Crystals of space group P-4m2: minimum direct gap, effective hole mass and formation energy

The minimum direct gap, effective hole mass and formation energy given here for 12 crystals of space group P-4m2 came from SCAN+rVV10 calculations run in VASP.

```
crystal      minimum direct gap (eV)  hole mass (mₑ)  formation energy (eV/atom)
MgZn3Se4                         2.1            0.34                       -0.92
Al3CuP2S2                        1.5            0.78                       -0.86
Al3CuAs2S2                       1.6            0.56                       -0.76
Al3CuP2Se2                       1.2            0.64                       -0.72
GaBN2                            3.9            0.53                       -0.71
Al3AsP2                          1.7            0.35                       -0.68
Al3CuAs2Se2                      1.3            0.46                       -0.64
Zn3HgSe4                         0.9            0.20                       -0.60
Al3CuAs2Te2                      1.0            0.31                       -0.46
LiIn3Sb2Te2                      0.4            0.12                       -0.41
Pb2SeS                           0.9            0.54                       -0.32
In3AsP2                          0.6            0.11                       -0.30
```

The formation energy ranged from -0.92 eV/atom for MgZn3Se4 to -0.30 eV/atom for In3AsP2. A larger minimum direct gap tended to go with a lower formation energy in this table. Not every pair followed it. GaBN2 had a larger minimum direct gap than Al3CuP2S2 (3.9 eV against 1.5 eV), but a formation energy of -0.71 eV/atom, which was higher than the -0.86 eV/atom of Al3CuP2S2. Along Al3CuAs2S2 -0.76 eV/atom, Al3CuAs2Se2 -0.64 eV/atom, Al3CuAs2Te2 -0.46 eV/atom, one element moved down its group while the others stayed the same, and each step raised the formation energy. These calculations did not show whether all of these crystals can be made, and some of them exist only on paper.